## A table of change in volume per atom, density of states near the Fermi level, substitution energy and distance to the site's neighbours for point defects in crystals that contain nitrogen

The values in the table are the change in volume per atom, density of states near the Fermi level, substitution energy and distance to the site's neighbours of 13 point defects in crystals that contain nitrogen, each calculated with PBEsol in the unnamed plane-wave code.

| crystal | crystal structure | defect | change in volume (%) | DOS within 0.4 eV of the Fermi level (states/eV per atom) | substitution energy (eV) | mean distance to neighbours (Å) |
|---|---|---|---|---|---|---|
| V2N3 | P-3m1 | Ni-doped, cell of 35 atoms | 0.074 | 0.438 | 3.3 | 2.097 |
| TiMoN | Imma | C-doped, cell of 30 atoms | 0.790 | 0.593 | 1.7 | 2.081 |
| In8As5N3 | I-4m2 | Si-doped, cell of 32 atoms | -0.264 | 0.251 | 1.2 | 2.577 |
| Hf2CN | P-3m1 | Zr-doped, cell of 36 atoms | 0.192 | 0.297 | 0.0 | 2.298 |
| HfWN2 | P-6m2 | Sn-doped, cell of 36 atoms | 1.125 | 0.175 | 3.9 | 2.271 |
| Nb2AlN3 | C2/m | O-doped, cell of 36 atoms | 0.041 | 0.315 | -1.8 | 2.187 |
| VWN2 | Pmm2 | Ti-doped, cell of 32 atoms | 0.567 | 0.408 | -1.3 | 2.122 |
| Ti2AlN | P6_3/mmc | W-doped, cell of 32 atoms | -0.395 | 0.428 | 1.9 | 2.114 |
| VFe2N3 | P3m1 | Mn-doped, cell of 24 atoms | -1.038 | 0.716 | 0.9 | 1.850 |
| Zr5HfN6 | P2/m | O-doped, cell of 24 atoms | 0.065 | 0.323 | -1.3 | 2.328 |
| Ti4C3N | Pm-3m | F-doped, cell of 32 atoms | 1.260 | 0.265 | -0.9 | 2.289 |
| Ta2NbN3 | P3 | Bi-doped, cell of 36 atoms | 1.748 | 0.137 | 5.2 | 2.277 |
| InBSbN | R3m | O-doped, cell of 28 atoms | 0.909 | 0.161 | -1.6 | 1.499 |

Across these crystals, the change in volume per atom and the substitution energy appeared to vary independently. At one end of the range was Bi-doped Ta2NbN3, with a substitution energy of 5.2 eV. At the other was O-doped Nb2AlN3, with -1.8 eV. All defects were treated as neutral. Their energies assumed that atoms were exchanged with the pure elements.